The table holds calculated Young's modulus, elastic constant C33, density and mean nearest-neighbour distance for 9 crystals that contain germanium. All runs used SevenNet-0 in SevenNet 0.13.0.

| crystal | structure | Young's modulus (GPa) | C33 (GPa) | density (g/cm³) | mean nearest-neighbour distance (Å) |
|---|---|---|---|---|---|
| Mg4SiGeO8 | I-4 | 106.18 | 154.8 | 3.2 | 1.792 |
| Hf2GeN4 | R3m | 111.48 | 294.1 | 9.3 | 2.017 |
| Cd2Ge2N3Cl3 | R3 | 53.15 | 66.0 | 5.0 | 2.151 |
| HfGeN2 | P4/mmm | 186.01 | 395.4 | 9.8 | 2.253 |
| Co3W3Si2Ge | P-6 | 160.12 | 279.5 | 12.1 | 2.389 |
| Ta3Co3SiGe2 | P-6 | 116.78 | 234.8 | 11.8 | 2.447 |
| ScNi2Ge2 | I4/mmm | 62.28 | 173.9 | 6.8 | 2.470 |
| SiGeSn2 | P3m1 | 41.07 | 82.0 | 4.9 | 2.544 |
| LaFeGe | P-62m | 42.96 | 119.8 | 7.1 | 2.729 |

Where the Young's modulus is higher, the elastic constant C33 is usually higher too. I note an exception in Mg4SiGeO8 and ScNi2Ge2. The Young's modulus is 106.18 GPa for Mg4SiGeO8 and 62.28 GPa for ScNi2Ge2, and the elastic constant C33 is 154.8 GPa and 173.9 GPa, so the elastic constant C33 of Mg4SiGeO8 is lower. Of all entries, HfGeN2 shows the highest elastic constant C33, 395.4 GPa. At the other end is Cd2Ge2N3Cl3, with 66.0 GPa.